The ionisation energy, mean nearest-neighbour distance and minimum direct gap of films that contain sulfur

With AM05 in SIESTA 5.4.2, the ionisation energy, mean nearest-neighbour distance and minimum direct gap were calculated for 12 films that contain sulfur, and the table collects the results.

| crystal | crystal structure | film | ionisation energy (eV) | mean nearest-neighbour distance (Å) | minimum direct gap (eV) |
|---|---|---|---|---|---|
| Cd2SeS(11-20) | R3m | 4.2 Å | 5.9 | 2.51 | 2.3 |
| ZnCd2SeS2(11-20) | P3m1 | 6.2 Å | 5.7 | 2.42 | 2.0 |
| MgS(001) | rock salt | 15.5 Å | 5.3 | 2.57 | 3.0 |
| KYS2(11-20) | R-3m | 6.1 Å | 3.9 | 2.76 | 1.7 |
| Hg2TeS(11-20) | R3m | 4.4 Å | 5.2 | 2.56 | 1.7 |
| Cd3Hg3Te2S4(11-20) | – | 7 Å, S at the surface | 5.5 | 2.64 | 0.8 |
| Zn5TeSe2S2(100) | I-4m2 | 4.0 Å | 5.1 | 2.36 | 2.3 |
| NaBiSeS(11-20) | R3m | 8.2 Å | 4.6 | 2.69 | 1.8 |
| Cd3TeSeS(010) | Cm | 4.3 Å | 5.7 | 2.55 | 2.3 |
| Zn3Cd2S5(11-20) | R3m | 3.9 Å | 6.2 | 2.31 | 2.9 |
| Na4SeS(101) | P4/mmm | 11.5 Å | 3.7 | 2.86 | 2.4 |
| ZnHgS2(11-20) | R3m | 7.9 Å | 5.7 | 2.36 | 1.7 |

No crystal in the table exceeds the mean nearest-neighbour distance of Na4SeS(101) (2.86 Å), and none falls below that of Zn3Cd2S5(11-20) (2.31 Å). On the whole, the ionisation energy falls as the mean nearest-neighbour distance rises, though not in every case. A counterexample is Cd3TeSeS(010), whose mean nearest-neighbour distance of 2.55 Å is larger than the 2.36 Å of Zn5TeSe2S2(100), while its ionisation energy, 5.7 eV, is higher than the 5.1 eV found for Zn5TeSe2S2(100).